# Calculated volume per atom, band gap and density for crystals that contain oxygen

Calculations with r2SCAN in VASP supplied the volume per atom, band gap and density for the 13 crystals that contain oxygen listed here. Mean atomic masses follow from the chemical formulas and are therefore not computed quantities.

| crystal | volume per atom (Å³) | mean atomic mass (u) | band gap (eV) | density (g/cm³) |
|---|---|---|---|---|
| CaIrS2O (Cmcm) | 16.3 | 62.5 | 0.000 | 6.360 |
| MoO2 (Fd-3m) | 11.5 | 42.6 | 0.000 | 6.151 |
| Ba2LaCu2BiO7 (Pmm2) | 15.2 | 66.3 | 0.000 | 7.259 |
| CrReO4 (P-43m) | 14.0 | 50.4 | 0.191 | 5.966 |
| Ta2CuO6 (P4_2/mnm) | 11.4 | 57.9 | 0.288 | 8.410 |
| W3MoO12 (P4mm) | 14.0 | 52.5 | 0.474 | 6.205 |
| Fe2Se3O9 (P6_3/m) | 14.2 | 35.2 | 1.265 | 4.118 |
| Gd2SeO2 (P-3m1) | 18.0 | 85.1 | 2.196 | 7.833 |
| MgHfAl2O6 (P-3m1) | 10.4 | 35.3 | 2.657 | 5.623 |
| YScO3 (cubic perovskite) | 12.7 | 36.4 | 2.853 | 4.738 |
| SrCaHfTiO6 (F-43m) | 12.7 | 45.0 | 3.016 | 5.902 |
| CaO2 (I4/mmm) | 12.1 | 24.0 | 3.485 | 3.308 |
| CaMg3O4 (Pm-3m) | 10.6 | 22.1 | 4.391 | 3.452 |

The density ranges from 3.308 g/cm³ for CaO2 to 8.410 g/cm³ for Ta2CuO6. A higher mean atomic mass usually goes along with a higher density, although the pattern is not strict. The tendency does not hold everywhere. For Ba2LaCu2BiO7, the mean atomic mass is 66.3 u, above the 57.9 u of Ta2CuO6, but the density of Ba2LaCu2BiO7, 7.259 g/cm³, is lower than that of Ta2CuO6, 8.410 g/cm³. Although the atoms of Ba2LaCu2BiO7 are heavier, it is the less dense of the two because they take up more room, with a volume per atom of 15.2 Å³ against 11.4 Å³ for Ta2CuO6. Separating out the 4 crystals that contain calcium gives an average density of 4.755 g/cm³ for this group and 6.256 g/cm³ for all others.